# Films with (10-10) faces: ionisation energy, band gap and electron affinity

Below are the ionisation energy, band gap and electron affinity of 7 films with (10-10) faces. All values come from r2SCAN+D4 calculations run in VASP 6.6.1. All structures come from an earlier relaxation with r2SCAN.

```
crystal         crystal structure             film  ionisation energy (eV)  band gap (eV)  electron affinity (eV)
HgS(10-10)               wurtzite           14.4 Å                     5.7            0.5                     5.2
BP(10-10)                wurtzite           16.5 Å                     5.0            0.6                     4.4
CdSe(10-10)              wurtzite           11.2 Å                     6.0            1.6                     4.4
CdTe(10-10)              wurtzite            7.9 Å                     5.6            1.8                     3.8
Al5GaN6(10-10)               P31m           14.1 Å                     6.0            3.5                     2.5
CsCdBr3(10-10)           P6_3/mmc           19.8 Å                     6.1            3.7                     2.4
SiC(10-10)               wurtzite  8.0 Å, H-capped                     5.2            3.4                     1.8
```

Where the electron affinity is larger, the band gap is usually smaller. Against this trend, Al5GaN6(10-10) has a larger electron affinity than SiC(10-10) (2.5 eV and 1.8 eV), but its band gap of 3.5 eV is larger than the 3.4 eV of SiC(10-10). Ranked by electron affinity, HgS(10-10) stands at the top with 5.2 eV and SiC(10-10) at the bottom with 1.8 eV.